Results for crystals of space group P3m1: volume per atom and density

For 6 crystals of space group P3m1, we calculated volume per atom and density with PET-OMAD-S as implemented in UPET 0.3.1, and the results are collected below.

| crystal | volume per atom (Å³) | density (g/cm³) |
|---|---|---|
| Zr2MoC2N | 11.54 | 7.588 |
| Si5Ge6Pb | 22.68 | 4.780 |
| Ga3Sb2P | 25.54 | 5.241 |
| Ga2BP3 | 17.07 | 3.942 |
| MgCu2Te3 | 27.13 | 5.450 |
| Al3Ga3Sb5N | 25.77 | 4.902 |

There is no obvious pattern linking the volume per atom to the density in these results. Density is the mean atomic mass divided by the volume per atom. With mass in u and volume in Å³, multiply by 1.6605 to get g/cm³.

A mean density of 4.695 g/cm³ holds for the 3 crystals that contain gallium, while the rest average 5.939 g/cm³. At one end of the density range we find Zr2MoC2N with 7.588 g/cm³, and at the other end Ga2BP3 with 3.942 g/cm³.